**Calculated net spin moment per atom and band gap, crystals of four elements**

The following table holds net spin moment per atom and band gap of 11 crystals of four elements, as computed with PBEsol+U in VASP 6.6.1. The structures come from an earlier relaxation with PBE, a different method from the one used here.

| crystal | structure | net moment per atom (μB) | band gap (eV) |
|---|---|---|---|
| NaMn2InTe4 | I-42m | 0.0 | 1.610 |
| LiMn2InTe4 | I-42m | 0.0 | 1.511 |
| MgCd2CuO4 | P3m1 | 0.1 | 0.000 |
| CoNi2WO6 | R3 | 0.3 | 1.671 |
| MgCd2CoO4 | P3m1 | 0.4 | 0.000 |
| SrCaRu2O6 | P4/mmm | 0.4 | 0.000 |
| GdV2BiO8 | I-4m2 | 0.6 | 2.807 |
| RbKMnF4 | I4mm | 0.7 | 2.933 |
| BaCoSO | Cmcm | 0.8 | 1.165 |
| MnFeP2O6 | Cm | 0.9 | 0.000 |
| GdMgHgPt | F-43m | 1.8 | 0.000 |

The band gap and the net spin moment per atom vary here without any clear connection.